Using VASP 6.6.1 with r2SCAN, we calculated the net spin moments per atom of 13 crystals that contain copper, and the results are collected in the table. Structures used here were relaxed beforehand with PBE+U. The mean atomic mass needs no calculation beyond the formula itself.

| crystal | structure | mean atomic mass (u) | net moment per atom (μB) |
|---|---|---|---|
| LiCoCuF6 | Cmm2 | 27 | 0.00 |
| FeCuAgO2 | Pnma | 52 | 0.00 |
| CsCoCuF5 | C2/c | 44 | 0.00 |
| CoCuF5 | Pnma | 31 | 0.00 |
| KCoCu2F7 | C2/c | 33 | 0.00 |
| MnFe3Cu4O8 | R-3m | 38 | 0.06 |
| V2CuAs2O10 | P2_1/c | 32 | 0.07 |
| LiVCu2F7 | C2/c | 29 | 0.21 |
| LiMn2Cu3F12 | Cmmm | 30 | 0.33 |
| Cs3FeCu2F9 | P4/mmm | 50 | 0.40 |
| CaMnCuF6 | P-31c | 30 | 0.44 |
| V2CrCuO6 | C2 | 31 | 0.59 |
| V2MnCu3O6 | C2/m | 37 | 0.67 |

The 4 crystals that contain cobalt have a mean net spin moment per atom of 0.00 μB, the others one of 0.31 μB. Here, net spin moment per atom and mean atomic mass show no consistent connection.